Below you'll find estimated Vickers hardness, band gap and density for 15 crystals that contain indium. These are calculated values (r2SCAN+D3(BJ), run in VASP). The mean atomic mass isn't a calculated result. It follows directly from the formula.

| crystal | estimated Vickers hardness (GPa) | mean atomic mass (u) | band gap (eV) | density (g/cm³) |
|---|---|---|---|---|
| Al3InSb2As2 (Amm2) | 5.2 | 73.6 | 0.696 | 4.53 |
| InP (zinc blende) | 5.3 | 72.9 | 1.121 | 4.77 |
| AlGaInAs3 (P3m1) | 5.9 | 72.7 | 0.693 | 4.97 |
| InAlSb2 (P3m1) | 4.0 | 96.3 | 0.926 | 5.04 |
| AlGaIn2As4 (Pmm2) | 5.5 | 78.3 | 0.827 | 5.17 |
| AlGaInSb3 (P3m1) | 4.1 | 96.1 | 0.248 | 5.20 |
| AlGaIn2Sb4 (Pmm2) | 4.1 | 101.7 | 0.540 | 5.34 |
| In3As2P (Imm2) | 4.7 | 87.5 | 0.447 | 5.35 |
| In3SbAsP (Imm2) | 4.2 | 95.4 | 0.159 | 5.42 |
| In3Sb2P (Imm2) | 3.9 | 103.2 | 0.146 | 5.48 |
| InAs (zinc blende) | 4.4 | 94.9 | 0.161 | 5.61 |
| InAs (wurtzite) | 4.3 | 94.9 | 0.210 | 5.61 |
| InSb (wurtzite) | 3.4 | 118.3 | 0.146 | 5.67 |
| AlGaIn2N4 (P-42m) | 12.2 | 47.8 | 1.213 | 6.11 |
| AlIn3N4 (P-43m) | 10.2 | 53.4 | 0.896 | 6.33 |

There is a general tendency for the mean atomic mass to be lower where the estimated Vickers hardness is higher, with some exceptions. One exception is AlGaIn2As4 compared with Al3InSb2As2: the estimated Vickers hardness of AlGaIn2As4 is higher (5.5 GPa against 5.2 GPa), but its mean atomic mass is higher, at 78.3 u against 73.6 u. For the 7 crystals that contain antimony, the mean estimated Vickers hardness is 4.1 GPa. For all the others it is 6.6 GPa. The estimated Vickers hardness ranges from 3.4 GPa for InSb up to 12.2 GPa for AlGaIn2N4.